Computed band gap and formation energy for crystals that contain selenium

Listed below are 9 crystals that contain selenium together with their band gap and formation energy. These values were obtained from calculations with r2SCAN+D3(BJ) performed in GPAW. The column for the mean atomic mass was determined by the formula of each compound, not by the calculations.

| crystal | structure | mean atomic mass (u) | band gap (eV) | formation energy (eV/atom) |
|---|---|---|---|---|
| Hf4Te3Se3S2 | P3m1 | 116 | 0.00 | -1.413 |
| Ta2W2TeSe7 | Cm | 117 | 0.00 | -0.692 |
| HfWTe2Se2 | P-6m2 | 129 | 0.00 | -0.562 |
| NbWTe2Se2 | P3m1 | 115 | 0.00 | -0.533 |
| In2TeSe | P-6m2 | 109 | 0.42 | -0.541 |
| MoSeS | P3m1 | 69 | 0.44 | -0.908 |
| In8Te2Se3S3 | Cm | 94 | 0.81 | -0.629 |
| AlCd2AgSe4 | I-42m | 84 | 1.32 | -0.720 |
| GaSe | R3m | 74 | 1.45 | -0.688 |

Crystals with a larger band gap generally had a lower mean atomic mass. This did not hold for AlCd2AgSe4 and MoSeS. The band gap of AlCd2AgSe4, 1.32 eV, exceeded that of MoSeS, 0.44 eV, but the mean atomic mass of AlCd2AgSe4 was higher, at 84 u against 69 u. For the rest of the table the mean band gap was 1.07 eV, whereas for the 6 crystals that contain tellurium it was 0.21 eV.